# Table of formation energies for crystals of space group I-4m2

Calculated values of formation energies for 10 crystals of space group I-4m2 follow. Method: PBEsol, program: Quantum ESPRESSO 7.5. The mean atomic mass is derived from the composition alone, not from the calculations.

| crystal | mean atomic mass (u) | formation energy (eV/atom) |
|---|---|---|
| Ca2LaTaN4 | 57 | -1.2500 |
| LaTaZn2N4 | 63 | -0.5806 |
| Al5As4P | 47 | -0.4599 |
| Ge3Pb5C2 | 128 | 0.8736 |
| Sc2GeS4 | 42 | -1.4241 |
| NbVS4 | 45 | -0.8247 |
| Ga2InSbAs2 | 88 | -0.1882 |
| LiZnAgS2 | 49 | -0.4797 |
| Ta3WSi4C8 | 58 | 0.2733 |
| Ga3In2Sb5 | 105 | -0.0878 |

The formation energy is highest for Ge3Pb5C2 at 0.8736 eV/atom and lowest for Sc2GeS4 at -1.4241 eV/atom. A higher mean atomic mass tends to go with a higher formation energy in this set. Counterexample: Ca2LaTaN4, mean atomic mass 57 u, formation energy -1.2500 eV/atom, against Al5As4P, mean atomic mass 47 u, formation energy -0.4599 eV/atom. The mean atomic mass is higher for Ca2LaTaN4, the formation energy lower. The same holds for Ga2InSbAs2 and Ta3WSi4C8. With 88 u, Ga2InSbAs2 has a higher mean atomic mass than Ta3WSi4C8 at 58 u, but its formation energy of -0.1882 eV/atom is lower than the value of 0.2733 eV/atom found for Ta3WSi4C8. Mean formation energy: -0.9095 eV/atom for the 3 entries that contain sulfur, -0.2028 eV/atom for the rest.